**Crystals of space group P-43m: band gap, formation energy and density**

Listed below are the band gap, formation energy and density of 12 crystals of space group P-43m, as calculated in GPAW 26.7.0 with PBEsol. The column for the mean atomic mass is derived from the formula of each crystal rather than from the calculations.

```
crystal    band gap (eV)  mean atomic mass (u)  formation energy (eV/atom)  density (g/cm³)
TiInF4              0.00                  39.8                      -2.482            3.028
MnAgF4              0.00                  39.8                      -1.574            3.788
Ca4GeBr4            0.37                  61.4                      -1.421            2.949
ZnBe3Se4            2.56                  51.0                      -0.750            4.638
Cd4SeS3             0.82                  78.1                      -0.617            5.103
AlIn3P4             1.21                  61.9                      -0.305            4.291
Mg3SbAsP4           0.00                  43.7                      -0.130            3.052
Al3GaSb4            0.45                  79.7                      -0.124            4.569
AlB3As4             0.78                  44.9                       0.084            4.691
Ni4N                0.00                  49.8                       0.174            8.009
Ge4SnPb3            0.00                 128.9                       0.206            6.984
Ge4Sn3C             0.00                  82.3                       0.400            5.787
```

On the whole, the formation energy is higher where the density is higher. Compared with Mg3SbAsP4, ZnBe3Se4 has the higher density (4.638 g/cm³ against 3.052 g/cm³) and nevertheless the lower formation energy (-0.750 eV/atom against -0.130 eV/atom), contrary to the tendency. A further exception is found for Cd4SeS3 and Al3GaSb4. Although Cd4SeS3 has the higher density (5.103 g/cm³ against 4.569 g/cm³), its formation energy of -0.617 eV/atom is lower than that of Al3GaSb4, which is -0.124 eV/atom. TiInF4 and Mg3SbAsP4 have nearly the same density (3.028 g/cm³ and 3.052 g/cm³), yet their formation energy differs clearly (-2.482 eV/atom against -0.130 eV/atom). Among these crystals, the density is highest for Ni4N (8.009 g/cm³) and lowest for Ca4GeBr4 (2.949 g/cm³).